### Crystals of three elements and their band gaps

We ran HSE06 calculations in VASP 6.6.1 for 16 crystals of three elements. The table shows the resulting band gaps. The structures used here come from an earlier relaxation with r2SCAN, which is another method. The mean atomic mass does not come from the calculations. You can get it from the formula alone.

| crystal | mean atomic mass (u) | band gap (eV) |
|---|---|---|
| SnPb2Se3 (I4/mmm) | 128.3 | 0.3 |
| Ru2SiGe (P2_1) | 75.7 | 0.7 |
| Ga2BAs3 (P3m1) | 62.5 | 0.8 |
| GeSnS4 (I-4) | 53.3 | 3.3 |
| TiSeS (C2) | 53.0 | 1.9 |
| Nb2CN (Imm2) | 53.0 | 0.0 |
| YNbN2 (P6_3/mmc) | 52.5 | 0.4 |
| AlInS3 (R3c) | 47.6 | 2.6 |
| NaLi2Sb (Heusler) | 39.7 | 1.2 |
| V2CdO6 (C2/m) | 34.5 | 4.1 |
| Zn2PN3 (Cmc2_1) | 34.0 | 4.2 |
| GaAlN2 (I-42d) | 31.2 | 4.2 |
| TiSiO4 (I4_1md) | 23.3 | 3.4 |
| GeC2O6 (C222) | 21.4 | 6.5 |
| CaCO3 (R-3c) | 20.0 | 7.1 |
| TiC3O8 (C2) | 17.7 | 4.2 |

As a rule, a higher mean atomic mass comes with a smaller band gap. There may be exceptions. Take Ru2SiGe and Nb2CN. The mean atomic mass of Ru2SiGe is higher (75.7 u vs. 53.0 u), but its band gap is larger (0.7 eV vs. 0.0 eV). This goes against the trend. There is a further exception. GeSnS4 has a higher mean atomic mass than YNbN2, 53.3 u against 52.5 u. Its band gap, however, is larger. The values are 3.3 eV for GeSnS4 and 0.4 eV for YNbN2.